For this screening we calculated the minimum direct gap, formation energy, volume per atom and effective electron mass of 18 crystals that contain cadmium using PBEsol as implemented in VASP, and the results are collected in the table.

```
crystal             minimum direct gap (eV)  formation energy (eV/atom)  volume per atom (Å³)  electron mass (mₑ)
ZnCd3Te2Se2 (Pm)                      0.355                       −0.47                 29.58               0.057
Cd6Te3Se2S (Pm)                       0.374                       −0.46                 30.44               0.051
BeCd2HgSe4 (Pmm2)                     0.402                       −0.48                 25.07               0.064
ZnCd4Te3Se2 (Imm2)                    0.491                       −0.44                 30.48               0.052
CdCo2SnO6 (R3)                        0.701                       −1.22                 10.49               2.417
CdN2 (Pna2_1)                         0.823                        0.66                 11.93               1.195
CdAg6Cl8 (Fm-3m)                      0.906                       −0.56                 21.48               0.267
MgZnCdTe3 (P6_3mc)                    0.957                       −0.51                 31.83               0.095
TiCdP2 (R3m)                          1.003                       −0.20                 22.81               1.161
Mg2BeCd2HgTe6 (Pm)                    1.083                       −0.45                 31.70               0.109
CdS (wurtzite)                        1.086                       −0.62                 24.82               0.119
ZnCd3S4 (Pm)                          1.121                       −0.65                 23.30               0.125
MgCdO2 (I-42d)                        1.149                       −1.85                 13.88               0.227
SrCdAsI (Pmm2)                        1.256                       −0.73                 40.59               0.202
MgAlGa3CdS8 (R3m)                     1.550                       −0.82                 19.47               0.506
MgSc2In2CdO8 (Pm)                     1.784                       −2.33                 13.13               0.346
TiCd2SnO6 (R3)                        2.297                       −1.92                 12.44               0.323
HfCdSi2O7 (C2)                        3.788                       −2.80                 12.20               0.475
```

Among these crystals, CdCo2SnO6 has the largest effective electron mass, at 2.417 mₑ, while Cd6Te3Se2S has the smallest effective electron mass, at 0.051 mₑ. Sorting the table by effective electron mass shows that the volume per atom mostly goes the other way, so a larger effective electron mass tends to go with a smaller volume per atom. An exception to this trend shows up with SrCdAsI and ZnCd3Te2Se2. Although SrCdAsI has the larger effective electron mass of the two (0.202 mₑ against 0.057 mₑ), its volume per atom is larger, at 40.59 Å³ against 29.58 Å³. Keep in mind that these calculations say nothing about whether every crystal here can be made. Some are known only on paper.